# Elastic constant C33 and shear modulus of crystals that contain beryllium

For 10 crystals that contain beryllium, the elastic constant C33 and shear modulus were calculated at the PET-OMAD-S level using UPET 0.3.1. The results are collected in the following table.

| crystal | structure | C33 (GPa) | shear modulus (GPa) |
|---|---|---|---|
| ZnBeCdTe3 | P3m1 | 96.25 | 20.34 |
| Be2TeSe | I-42d | 108.14 | 43.33 |
| Zn3BeCd3Se7 | R3m | 111.72 | 21.97 |
| Be2Pb2As3P | R3m | 122.68 | 28.39 |
| BeHgS2 | P4/mmm | 148.91 | 37.73 |
| NaBe2Ge2 | P4/nmm | 155.41 | 38.88 |
| BeS | wurtzite | 214.56 | 63.64 |
| ScBe5 | P6/mmm | 244.83 | 97.07 |
| ZrHfBe10 | P6/mmm | 256.58 | 101.23 |
| BePd2 | I4/mmm | 263.14 | 71.11 |

The shear modulus and the elastic constant C33 tend to rise together: where the shear modulus is higher, the elastic constant C33 is usually higher too. Compare Be2TeSe and Be2Pb2As3P: the shear modulus is 43.33 GPa for Be2TeSe and 28.39 GPa for Be2Pb2As3P, so Be2TeSe has the higher shear modulus. Its elastic constant C33, however, is lower: 108.14 GPa against 122.68 GPa. The elastic constant C33 is highest for BePd2 and lowest for ZnBeCdTe3, at 263.14 GPa and 96.25 GPa respectively.